### Crystals of space group Cm that contain carbon: transverse speed of sound, maximum zone-centre phonon frequency without LO shift and minimum optical phonon frequency

For 13 crystals of space group Cm that contain carbon, the transverse speed of sound, maximum zone-centre phonon frequency without LO shift and minimum optical phonon frequency were calculated with SevenNet-0 using SevenNet 0.13.0, and the results are collected in the table below.

\begin{tabular}{lrrr}
\hline
crystal & transverse speed of sound (km/s) & max. phonon at Γ, no LO shift (cm⁻¹) & min. optical phonon at Γ (cm⁻¹) \\
\hline
Ge3SnPb3C & 1.01 & 453.6 & 20.18 \\
ZrHf4W3C8 & 2.77 & 648.4 & 35.74 \\
Si5Ge3PbC3 & 2.24 & 768.3 & 41.16 \\
Ge11C & 1.80 & 528.1 & 45.98 \\
Nb3W3C2N4 & 2.12 & 644.6 & 49.17 \\
NbSiC2 & 2.53 & 811.1 & 55.43 \\
Si5Ge3SnC3 & 2.84 & 725.7 & 56.82 \\
Si7Ge4C & 2.99 & 595.5 & 59.20 \\
WSiC2 & 2.48 & 743.1 & 73.53 \\
TaNb2C3 & 3.00 & 634.8 & 82.82 \\
TaW2CN2 & 2.74 & 582.7 & 97.37 \\
NbW2CN2 & 3.04 & 591.2 & 97.92 \\
NbSi7C8 & 5.21 & 833.3 & 112.06 \\
\hline
\end{tabular}

Taken as a whole, the table suggests that a higher transverse speed of sound usually accompanies a higher minimum optical phonon frequency. Nb3W3C2N4 and ZrHf4W3C8 illustrate an exception: the minimum optical phonon frequency of Nb3W3C2N4 (49.17 cm⁻¹) is higher than that of ZrHf4W3C8 (35.74 cm⁻¹), but the transverse speed of sound of Nb3W3C2N4 (2.12 km/s) is lower than that of ZrHf4W3C8 (2.77 km/s). Another exception is found in TaW2CN2 and Si7Ge4C. Although TaW2CN2 has the higher minimum optical phonon frequency, at 97.37 cm⁻¹ compared with 59.20 cm⁻¹, its transverse speed of sound is lower, being 2.74 km/s against 2.99 km/s for Si7Ge4C. In terms of transverse speed of sound, NbSi7C8 (5.21 km/s) and Ge3SnPb3C (1.01 km/s) mark the two ends of the range.